## A comparison of electron affinity, ionisation energy and surface energy in films with (0001) faces

This section looks at 9 films with (0001) faces. For each of them, the electron affinity, ionisation energy and surface energy were calculated with PBEsol, using VASP.

```
crystal         crystal structure    film  electron affinity (eV)  ionisation energy (eV)  surface energy (J/m²)
SnO2(0001)                 P3_221   6.3 Å                     6.4                    7.77                    0.9
Ga3NO3(0001)               P6_3/m   7.8 Å                     4.7                    5.36                    1.2
Rb3Sb(0001)              P6_3/mmc   5.6 Å                     1.7                    2.10                    0.2
NaMo3Se3(0001)             P6_3/m   8.9 Å                     4.5                    4.53                    1.1
MgSnO3(0001)                  R-3  14.1 Å                     3.2                    6.15                    1.0
GdCl3(0001)                P6_3/m   4.0 Å                     5.3                    8.15                    0.1
In2S3(0001)                  R-3c   8.8 Å                     5.1                    6.83                    0.1
GaInO3(0001)                  R-3  18.8 Å                     4.5                    6.24                    1.2
Na3P(0001)               P6_3/mmc   4.4 Å                     2.1                    2.59                    0.4
```

There is a general tendency for the electron affinity and the ionisation energy to rise together, so a larger electron affinity usually comes with a higher ionisation energy. An exception is Ga3NO3(0001): its electron affinity is larger than that of GaInO3(0001) (4.7 eV against 4.5 eV), yet its ionisation energy is lower (5.36 eV against 6.24 eV). The ionisation energy ranges from 2.10 eV for Rb3Sb(0001) up to 8.15 eV for GdCl3(0001).